Here are the calculated band gap and mean nearest-neighbour distance of 15 crystals that contain oxygen. Method: PBEsol, run in the unnamed plane-wave code. The mean atomic mass is not a calculated result. It follows from the formula. The band gaps here come from PBEsol. They are usually smaller than measured values.

| crystal | band gap (eV) | mean nearest-neighbour distance (Å) | mean atomic mass (u) |
|---|---|---|---|
| Zr3PbO4F6 (Fm-3m) | 2.770 | 2.1786 | 47.06 |
| LaAl2BiO6 (P-3m1) | 2.132 | 1.9610 | 49.78 |
| MgV2O4 (I4_1/amd) | 0.000 | 1.9557 | 27.17 |
| ZnNi3O4 (Pm-3m) | 0.000 | 2.0755 | 38.18 |
| La2Si2O7 (P2_1/m) | 4.898 | 1.7608 | 40.54 |
| WSnO5 (Pmc2_1) | 1.329 | 1.8504 | 54.65 |
| Zn4S3O (P6_3mc) | 1.394 | 2.1106 | 46.71 |
| LaSbO4 (Cmc2_1) | 2.314 | 2.0389 | 54.11 |
| Mg2Nb2O7 (C2/m) | 3.405 | 1.8876 | 31.49 |
| ZrO2 (C2/m) | 4.413 | 2.0012 | 41.07 |
| ZrHfCd2O6 (Fm-3m) | 0.000 | 2.2041 | 59.05 |
| Ba2CoCu2S2O2 (I4/mmm) | 0.000 | 2.2942 | 61.87 |
| LuYO2F2 (R3m) | 5.075 | 2.2762 | 55.65 |
| LuScSi2O7 (C2) | 4.739 | 1.7259 | 35.28 |
| Ba2SrCaNb2O9 (P-3m1) | 3.006 | 2.1412 | 48.81 |

Ba2CoCu2S2O2 has the largest mean nearest-neighbour distance, at 2.2942 Å. LuScSi2O7 has the smallest mean nearest-neighbour distance, at 1.7259 Å. The mean atomic mass and the mean nearest-neighbour distance mostly go together: a higher mean atomic mass usually means a larger mean nearest-neighbour distance.

Not all crystals follow this. WSnO5 has a higher mean atomic mass than ZnNi3O4, 54.65 u against 38.18 u. Its mean nearest-neighbour distance, 1.8504 Å, is still smaller than the 2.0755 Å of ZnNi3O4. LaAl2BiO6 and Zn4S3O break the trend too. The mean atomic mass is 49.78 u for LaAl2BiO6 and 46.71 u for Zn4S3O, so it is higher for LaAl2BiO6. The mean nearest-neighbour distance is 1.9610 Å for LaAl2BiO6 and 2.1106 Å for Zn4S3O, so LaAl2BiO6's mean nearest-neighbour distance is smaller. Compare WSnO5 and LuYO2F2. Their mean atomic mass is almost the same, 54.65 u and 55.65 u, but the mean nearest-neighbour distance differs: 1.8504 Å against 2.2762 Å.